Refractive index, lattice parameter c and shear modulus across crystals of space group P31m that contain phosphorus

For 6 crystals of space group P31m that contain phosphorus we now have refractive index, lattice parameter c and shear modulus, calculated at the PBEsol level in VASP 6.6.1. They are all in the table.

| crystal | long-wavelength refractive index | c (Å) | shear modulus (GPa) |
|---|---|---|---|
| Al6PN5 | 2.37 | 5.170 | 96.29 |
| Mg3Si2GeP3N3 | 2.74 | 6.012 | 42.92 |
| Mg3SiGe2P3N3 | 2.80 | 6.055 | 41.82 |
| Al6P5N | 2.91 | 6.093 | 49.33 |
| Al5InP6 | 2.96 | 6.416 | 41.80 |
| Al6SbAs3P2 | 3.12 | 6.590 | 37.75 |

Al6PN5 comes out with the highest shear modulus, 96.29 GPa. The lowest shear modulus belongs to Al6SbAs3P2, at 37.75 GPa. On the whole, crystals with a higher refractive index have a lower shear modulus, though not every pair follows this. Compare Al6P5N with Mg3Si2GeP3N3: refractive index is 2.91 and 2.74, shear modulus is 49.33 GPa and 42.92 GPa. So Al6P5N has the higher refractive index but the higher shear modulus.